### Calculated substitution energy, distance to the site's neighbours and change in volume per atom of lithium-doped crystals

The calculations used PET-OMat-S as implemented in UPET 0.3.1. They were carried out for 8 lithium-doped crystals. The table gives the resulting substitution energy, distance to the site's neighbours and change in volume per atom.

| crystal | crystal structure | defect | substitution energy (eV) | mean distance to neighbours (Å) | change in volume (%) |
|---|---|---|---|---|---|
| AuSn | NiAs type | Li-doped, cell of 32 atoms | −0.2 | 2.8530 | −0.51 |
| Al2Cu | I4/mcm | Li-doped, cell of 24 atoms | 0.4 | 2.5773 | 0.35 |
| MgZn2O3 | Cm | Li-doped, cell of 36 atoms | 0.2 | 2.0016 | −0.70 |
| TiAg | P4/nmm | Li-doped, cell of 32 atoms | −0.1 | 2.9262 | −0.33 |
| Cu8Ag3AuSn4 | Cm | Li-doped, cell of 32 atoms | −0.8 | 2.7946 | −1.08 |
| Al3NiCu | P-3m1 | Li-doped, cell of 30 atoms | 0.7 | 2.6097 | 0.50 |
| Na3BiO4 | P2/c | Li-doped, cell of 32 atoms | −0.3 | 2.3966 | −1.61 |
| Pd2Si | P-62m | Li-doped, cell of 27 atoms | 0.5 | 2.5353 | −0.58 |

No crystal in the table exceeds the substitution energy of Li-doped Al3NiCu, which is 0.7 eV. None falls below that of Li-doped Cu8Ag3AuSn4, which is −0.8 eV. In most pairs of crystals, the one with the larger change in volume per atom also has the higher substitution energy. Compare Li-doped AuSn with Li-doped MgZn2O3. Li-doped AuSn has the larger change in volume per atom of the two, −0.51 % against −0.70 %. Its substitution energy is still lower, −0.2 eV against 0.2 eV. This pair is an exception.

Defect charge: neutral. Reference for exchanged atoms: the pure elements.